# Single layers: band gap and effective hole mass

6 single layers with their band gap and effective hole mass, calculated with PBEsol in Quantum ESPRESSO.

```
crystal    band gap (eV)  hole mass (mₑ)
Ge4SeS7              0.4           0.350
VReTe4               0.7           1.122
ScBCO                0.4           0.403
HgBiSe2S             0.7           1.928
Sn4SeS7              1.3           0.471
Ge4TeSeS2            0.9           0.184
```

Band gap and effective hole mass show no clear relation in this table.